Here 7 crystals of space group P3m1 are compared by their minimum direct gap and effective hole mass, each value calculated with LDA as implemented in CP2K 2026.2. These values were computed on structures relaxed beforehand with r2SCAN.

| crystal | minimum direct gap (eV) | hole mass (mₑ) |
|---|---|---|
| Al5BN6 | 4.357 | 0.85 |
| Si11Ge | 0.883 | 0.24 |
| CdS | 0.777 | 0.23 |
| YInAsN | 0.717 | 0.18 |
| Al2Ga4As3P3 | 0.670 | 0.19 |
| Zn3Te2Se | 0.510 | 0.20 |
| Zn2Cd4Se5S | 0.395 | 0.16 |

Reading down the column, Al5BN6 has the largest effective hole mass, 0.85 mₑ, and Zn2Cd4Se5S the smallest, 0.16 mₑ. Minimum direct gap and effective hole mass tend to move together here, a larger minimum direct gap mostly coming with a larger effective hole mass. Compare YInAsN with Zn3Te2Se. With 0.717 eV against 0.510 eV, YInAsN has the larger minimum direct gap, and still its effective hole mass is smaller: 0.18 mₑ against 0.20 mₑ.